**Calculated minimum direct gap, ionisation energy and electron affinity of films that contain aluminium**

The table below lists the minimum direct gap, ionisation energy and electron affinity of 9 films that contain aluminium, all calculated with PBE in SIESTA. The structures themselves come from an earlier relaxation with PBEsol, not from the method used for the properties.

| crystal | crystal structure | film | minimum direct gap (eV) | ionisation energy (eV) | electron affinity (eV) |
|---|---|---|---|---|---|
| AlGaAsN(11-20) | P3m1 | 5.3 Å | 0.9 | 5.0 | 4.4 |
| AlGaO3(11-20) | R-3 | 9.8 Å | 2.3 | 7.0 | 4.7 |
| AlHO2(001) | Pa-3 | 11.9 Å | 4.4 | 7.0 | 2.7 |
| Al2O3(0001) | R-3c | 17.4 Å | 5.1 | 6.6 | 1.5 |
| ScAl2Ga3N6(10-10) | P31m | 4.8 Å | 1.8 | 5.6 | 3.9 |
| Sc2AlGaN4(11-20) | P3m1 | 5.0 Å | 1.8 | 4.1 | 2.4 |
| ScAlN2(001) | I4_1/amd | 4.2 Å | 1.2 | 3.5 | 2.4 |
| Sc3Al2N5(100) | C2/m | 8.8 Å | 1.0 | 3.7 | 2.7 |
| AlAs(11-20) | wurtzite | 8.0 Å | 1.7 | 5.4 | 3.7 |

A larger minimum direct gap and a higher ionisation energy tend to go together in these crystals, even if not every crystal fits the pattern. Not every pair follows this pattern. Compare ScAlN2(001) and AlGaAsN(11-20): ScAlN2(001) has the larger minimum direct gap, 1.2 eV to 0.9 eV, and still its ionisation energy, 3.5 eV, is lower than the 5.0 eV of AlGaAsN(11-20). Taking the mean ionisation energy of the 3 crystals that contain oxygen gives 6.9 eV, and the same mean for all the others gives 4.5 eV.